The density and mean nearest-neighbour distance of crystals that contain aluminium

None of the values in this table are measured. The density and mean nearest-neighbour distance of these 18 crystals that contain aluminium come from PBEsol calculations carried out in Quantum ESPRESSO 7.5. Do not confuse the mean atomic mass with the calculated values. It is taken from the formula.

| crystal | structure | density (g/cm³) | mean atomic mass (u) | mean nearest-neighbour distance (Å) |
|---|---|---|---|---|
| Hf4Al2CN | P-3m1 | 10.41 | 99.24 | 2.410 |
| Ti3Ta3Al2C4 | P-3m1 | 8.58 | 65.70 | 2.245 |
| AlGaIn2O4 | P-3m1 | 6.65 | 48.79 | 2.038 |
| AlHgSbS | R3m | 5.82 | 95.35 | 2.455 |
| AlIn5SbAs5 | Pm | 5.37 | 91.45 | 2.591 |
| Al2In5As6N | Imm2 | 5.30 | 77.97 | 2.484 |
| AlGa2InSb4 | P3m1 | 5.30 | 96.04 | 2.674 |
| Al2Pd | antifluorite | 5.22 | 53.46 | 2.549 |
| AlGa2N3 | Cmc2_1 | 5.21 | 34.74 | 1.908 |
| Al2CuAgSe4 | I-4 | 4.97 | 67.66 | 2.428 |
| GaAlN2 | Pmc2_1 | 4.74 | 31.18 | 1.905 |
| Al2CdS2O2 | Imma | 4.39 | 37.50 | 2.137 |
| Ti4Al2CN | P-3m1 | 4.26 | 33.93 | 2.263 |
| Li2AlRhO4 | P-3m1 | 4.03 | 25.97 | 1.821 |
| ScAlO3 | R-3 | 3.98 | 23.99 | 1.922 |
| CsAlSiO4 | Pna2_1 | 3.67 | 36.00 | 1.845 |
| MgAl7 | P-6m2 | 2.62 | 26.65 | 2.845 |
| LiAlO2 | P4_12_12 | 2.61 | 16.48 | 1.808 |

In most cases, going to a crystal with a higher density also brings a higher mean atomic mass. The tendency does not hold everywhere. Take Ti3Ta3Al2C4 and AlGa2InSb4: Ti3Ta3Al2C4 has the higher density, 8.58 g/cm³ against 5.30 g/cm³, but its mean atomic mass of 65.70 u is lower than the 96.04 u of AlGa2InSb4. For AlGa2InSb4 the atoms are heavier than for Ti3Ta3Al2C4, but they also take up more room, 30.112 Å³ per atom against 12.709 Å³. Because density is mean atomic mass over volume per atom, the larger volume explains why AlGa2InSb4 is the less dense of the two. AlGa2InSb4 and AlGa2N3 have nearly the same density, 5.30 g/cm³ and 5.21 g/cm³, but clearly different mean atomic masses: 96.04 u and 34.74 u.